Here are 6 crystals of three elements. The columns show mean nearest-neighbour distance, band gap and density. These are calculated values. The method is PBEsol+D3(BJ), and the program is SIESTA 5.4.2.

| crystal | mean nearest-neighbour distance (Å) | band gap (eV) | density (g/cm³) |
|---|---|---|---|
| LaAlO3 (R-3c) | 2.0088 | 3.812 | 6.699 |
| LaSO (Cmce) | 2.2845 | 1.284 | 5.592 |
| Zn5Te2S3 (I-4m2) | 2.4228 | 1.261 | 5.026 |
| Zn3CdTe4 (P-43m) | 2.6488 | 1.235 | 5.844 |
| Ga2InSb3 (Imm2) | 2.6593 | 0.000 | 5.717 |
| AlIn2Sb3 (P3m1) | 2.7243 | 0.336 | 5.356 |

Among these crystals, AlIn2Sb3 has the largest mean nearest-neighbour distance. LaAlO3 has the smallest one. The band gap tends to go against the mean nearest-neighbour distance. Crystals whose mean nearest-neighbour distance is larger mostly have a band gap that is smaller. An exception is AlIn2Sb3 compared with Ga2InSb3. Its mean nearest-neighbour distance is larger: 2.7243 Å versus 2.6593 Å. Its band gap is larger: 0.336 eV versus 0.000 eV. With PBEsol+D3(BJ), calculated band gaps tend to fall below measured values.